Here are 10 films with (100) faces with their band gap and electron affinity. Every value comes from an r2SCAN calculation in GPAW.

| crystal | crystal structure | film | band gap (eV) | electron affinity (eV) |
|---|---|---|---|---|
| NaCuSe(100) | P4/nmm | 8.1 Å | 0.665 | 2.837 |
| AlIn2As3(100) | I-4m2 | 10.5 Å | 1.088 | 4.107 |
| AlInAsP(100) | Pmn2_1 | 4.1 Å | 2.204 | 3.626 |
| SiO2(100) | I4_1/amd | 3.5 Å | 5.973 | 2.437 |
| Al4GaSb5(100) | Imm2 | 8.7 Å | 1.019 | 4.045 |
| Si2Ge3Sn(100) | I-4m2 | 4.1 Å, H-capped | 1.668 | 3.118 |
| HfSnO4(100) | Cmmm | 16.9 Å | 1.957 | 5.694 |
| KMgBi(100) | P4/nmm | 9.7 Å | 0.927 | 2.606 |
| SnO2(100) | Pbcn | 7.1 Å | 1.859 | 6.443 |
| AlGa4Sb5(100) | Imm2 | 8.7 Å | 0.916 | 3.928 |

The electron affinity spans from SiO2(100), at 2.437 eV, to SnO2(100), at 6.443 eV. There is no clear pattern between electron affinity and band gap across these crystals.